## Effective hole mass and band gap of crystals that contain oxygen

The effective hole mass and band gap of 9 crystals that contain oxygen were computed at the PBEsol level with Quantum ESPRESSO. The table below collects the results. These calculations started from structures that had already been relaxed with PBE.

| crystal | hole mass (mₑ) | band gap (eV) |
|---|---|---|
| NbBiO4 (P-4m2) | 0.669 | 0.50 |
| GeSnO4 (Cmmm) | 1.392 | 0.58 |
| Ga2O3 (R-3c) | 1.415 | 2.31 |
| Y2TiO5 (Cmcm) | 1.535 | 3.16 |
| BaLaGaO4 (I4mm) | 1.583 | 3.03 |
| La2YNbO7 (Ama2) | 1.727 | 2.97 |
| KScHf2O6 (Amm2) | 1.792 | 3.41 |
| NaO (Immm) | 2.834 | 1.80 |
| Si2GeSnO8 (C2) | 3.518 | 3.28 |

At 3.518 mₑ, Si2GeSnO8 showed the largest effective hole mass of the table. NbBiO4 showed the smallest effective hole mass, at 0.669 mₑ. A larger effective hole mass generally went together with a larger band gap. NaO was an exception when compared with Y2TiO5. Its effective hole mass was larger, 2.834 mₑ against 1.535 mₑ, and yet its band gap was smaller, 1.80 eV against 3.16 eV. Although GeSnO4 and Ga2O3 were nearly matched in effective hole mass (1.392 mₑ against 1.415 mₑ), the band gap came out at 0.58 eV for GeSnO4 and 2.31 eV for Ga2O3.

Band gaps calculated with PBEsol are usually smaller than measured ones.